In the table below are the density and volume per atom of 9 crystals that contain sodium. These values were not taken from elsewhere but calculated by us with PBE+D3 in GPAW. We list the mean atomic mass only for reference, since it follows from the chemical formula and not from the calculations.

```
crystal   structure  mean atomic mass (u)  density (g/cm³)  volume per atom (Å³)
Na2H      CdI2 type                 15.66             1.28                  20.3
NaAlH4       I4_1/a                  9.00             1.34                  11.2
NaCl      rock salt                 29.22             2.17                  22.4
Na3As         Fm-3m                 35.97             2.74                  21.8
K2NaAlF6      Fm-3m                 24.22             2.89                  13.9
Na3I2Cl       P-3m1                 59.70             3.38                  29.3
NaSn2        I4/mmm                 86.80             5.32                  27.1
NaIn2        I4/mmm                 84.21             5.42                  25.8
Na2HgO2      I4/mmm                 55.71             5.88                  15.7
```

Among these crystals, Na2HgO2 has the highest density, at 5.88 g/cm³, while Na2H has the lowest, at 1.28 g/cm³. As the mean atomic mass becomes higher, the density generally becomes higher as well, though a few crystals may depart from this pattern.

Against this trend, NaSn2 combines a higher mean atomic mass than Na2HgO2 (86.80 u versus 55.71 u) with a density that is lower (5.32 g/cm³ versus 5.88 g/cm³). The comparison between NaSn2 and Na2HgO2 is decided by the space each atom occupies. The atoms of NaSn2 are heavier, but with a volume per atom of 27.1 Å³ against 15.7 Å³ they are spread out enough that NaSn2 ends up the less dense crystal, since density is the mean atomic mass divided by the volume per atom.